We used UPET with PET-OMat-S+D3(BJ) to calculate the densities of 19 crystals that contain ruthenium. The table shows the values. The column for mean atomic mass is derived from the formula alone.

| crystal | mean atomic mass (u) | density (g/cm³) |
|---|---|---|
| RuC3Br2O3 (C2/m) | 38.3 | 3.18 |
| RuO4 (C2/c) | 33.0 | 3.50 |
| RuS2 (Pnnm) | 55.1 | 6.09 |
| Al2Ru (Fddd) | 51.7 | 6.29 |
| Ba2LaRuO6 (R-3) | 61.1 | 6.44 |
| Ru2Si3 (P-4c2) | 57.3 | 7.01 |
| Al3GaRu2 (C2) | 58.8 | 7.14 |
| NbRuP (half-Heusler) | 75.0 | 7.65 |
| RuSe2 (Pnnm) | 86.3 | 7.90 |
| AlGaRu (Fdd2) | 65.9 | 7.96 |
| RuAs2 (Pnnm) | 83.6 | 8.35 |
| NbRuAs (half-Heusler) | 89.6 | 8.62 |
| AlGa3Ru2 (C2) | 73.0 | 8.75 |
| RuSb2 (Pnnm) | 114.9 | 9.06 |
| NbRuSb (half-Heusler) | 105.2 | 9.09 |
| Ga2Ru (Fddd) | 80.2 | 9.51 |
| Ru4SiGe3 (R3) | 81.3 | 9.77 |
| NbRuBi (half-Heusler) | 134.3 | 10.91 |
| TaRuSb (half-Heusler) | 134.6 | 11.63 |

The highest density in the table is that of TaRuSb, 11.63 g/cm³. The lowest is that of RuC3Br2O3, 3.18 g/cm³. There is a tendency for the mean atomic mass to increase with the density. An exception is AlGa3Ru2. Its density is higher than that of RuSe2 (8.75 g/cm³ against 7.90 g/cm³), but its mean atomic mass is lower: 73.0 u against 86.3 u. Although RuSe2 has the heavier atoms, its density is lower than that of AlGa3Ru2. This follows from its larger volume per atom, 18.154 Å³ against 13.866 Å³.